Calculations with MACE-MPA-0 in MACE yield the elastic constant C12 and maximum zone-centre phonon frequency without LO shift of the 9 crystals that contain lanthanum in the table.

| crystal | structure | C12 (GPa) | max. phonon at Γ, no LO shift (cm⁻¹) |
|---|---|---|---|
| La2AlBiO6 | P4/mmm | 154.54 | 761 |
| LaYO3 | P3m1 | 132.73 | 457 |
| La2AlGaO6 | R-3 | 132.04 | 688 |
| La2ZnSiO6 | R-3 | 129.11 | 687 |
| LaB5P | P4mm | 87.45 | 1156 |
| LaInCu2Te2O2 | P4mm | 40.69 | 406 |
| La3AlN | Pm-3m | 39.79 | 207 |
| LaMg2Al3 | P6/mmm | 29.93 | 357 |
| La2YO2 | I4/mmm | 8.60 | 382 |

As a tendency, crystals whose elastic constant C12 is higher also have a higher maximum zone-centre phonon frequency without LO shift. A counterexample is LaYO3, whose elastic constant C12 of 132.73 GPa is higher than the 87.45 GPa of LaB5P, while its maximum zone-centre phonon frequency without LO shift, 457 cm⁻¹, is lower than the 1156 cm⁻¹ found for LaB5P. A mean elastic constant C12 of 99.62 GPa holds for the 6 crystals that contain oxygen, and one of 52.39 GPa for the others.